Calculated net spin moment per atom, surface energy and work function of films that contain iron

The following table gives calculated values for 13 films that contain iron: the net spin moment per atom, surface energy and work function, obtained with PBEsol in the unnamed plane-wave code.

| crystal | crystal structure | film | net moment per atom (μB) | surface energy (J/m²) | work function (eV) |
|---|---|---|---|---|---|
| Sr3Fe2O5(010) | Immm | 3.8 Å | 0.800 | 0.979 | 2.449 |
| RbFe2Bi2(101) | I4/mmm | 3.5 Å | 1.002 | 0.640 | 3.709 |
| CaFe2P2(100) | I4/mmm | 5.7 Å | 0.184 | 2.111 | 4.070 |
| GaFe3(311) | Cu3Au type | 6.5 Å | 1.769 | 2.546 | 4.415 |
| Fe2B(101) | I4/mcm | 6.4 Å | 1.335 | 3.179 | 4.428 |
| MnFeNiPt(11-20) | R3m | 5.3 Å | 1.831 | 2.292 | 4.480 |
| Fe2Ni3(10-11) | R-3m | 8.5 Å | 1.453 | 2.777 | 4.672 |
| FeCoNi(010) | Imm2 | 8.8 Å | 1.670 | 2.816 | 4.769 |
| MnFe2Co(110) | P4mm | 7.9 Å | 2.058 | 2.958 | 4.916 |
| FeNi(100) | C2 | 6.0 Å | 1.716 | 2.392 | 5.047 |
| FeNi3(111) | Cu3Au type | 8.1 Å | 1.176 | 2.381 | 5.169 |
| Fe2O3(10-11) | R-3c | 5.8 Å | 0.792 | 1.684 | 5.195 |
| MgFeF4(100) | Cmmm | 13.3 Å | 0.667 | 0.509 | 5.387 |

As a tendency, a larger net spin moment per atom goes with a higher surface energy. A few crystals may depart from it. An exception can be seen in MnFeNiPt(11-20) and Fe2B(101). With a net spin moment per atom of 1.831 μB against 1.335 μB, MnFeNiPt(11-20) has the larger net spin moment per atom, and still its surface energy is lower: 2.292 J/m² against 3.179 J/m² for Fe2B(101). The tendency is broken once more by RbFe2Bi2(101) and CaFe2P2(100). For RbFe2Bi2(101) we find a net spin moment per atom of 1.002 μB, and for CaFe2P2(100) one of 0.184 μB, so RbFe2Bi2(101) has the larger net spin moment per atom. Its surface energy, however, is 0.640 J/m² and therefore lower than the 2.111 J/m² found for CaFe2P2(100). The net spin moment per atom ranges from 0.184 μB for CaFe2P2(100) to 2.058 μB for MnFe2Co(110).